Calculated ionisation energy, mean nearest-neighbour distance and electron affinity for films with (100) faces

Below are ionisation energy, mean nearest-neighbour distance and electron affinity for 10 films with (100) faces. They come from calculations with r2SCAN, carried out in the unnamed plane-wave code.

| crystal | crystal structure | film | ionisation energy (eV) | mean nearest-neighbour distance (Å) | electron affinity (eV) |
|---|---|---|---|---|---|
| ThAgPO(100) | P4/nmm | 9.9 Å | 3.2 | 2.44 | 3.1 |
| YSc2InN4(100) | I-4m2 | 11.6 Å | 3.8 | 2.23 | 2.5 |
| SrCu2O3(100) | Cmmm | 3.9 Å | 4.5 | 1.94 | 4.4 |
| HfO2(100) | P4_2/nmc | 5.4 Å | 4.9 | 2.06 | 1.8 |
| ZrO2(100) | P4_2/nmc | 21.7 Å | 6.0 | 2.05 | 2.0 |
| SrTiO3(100) | I4/mcm | 11.0 Å | 6.5 | 1.99 | 3.6 |
| SiGeO4(100) | C2/m | 13.1 Å | 6.6 | 1.78 | 5.5 |
| ScTaO4(100) | Cmmm | 6.7 Å | 7.3 | 1.89 | 5.5 |
| TiO2(100) | Pbcn | 4.5 Å | 8.2 | 1.78 | 4.7 |
| SnSiO4(100) | I-4 | 13.1 Å | 8.3 | 1.68 | 5.2 |

On the whole, the mean nearest-neighbour distance falls as the ionisation energy rises: where the ionisation energy is higher, the mean nearest-neighbour distance is mostly smaller. ZrO2(100) and SrCu2O3(100) go against this tendency. ZrO2(100) has the higher ionisation energy (6.0 eV against 4.5 eV), yet its mean nearest-neighbour distance is larger (2.05 Å against 1.94 Å).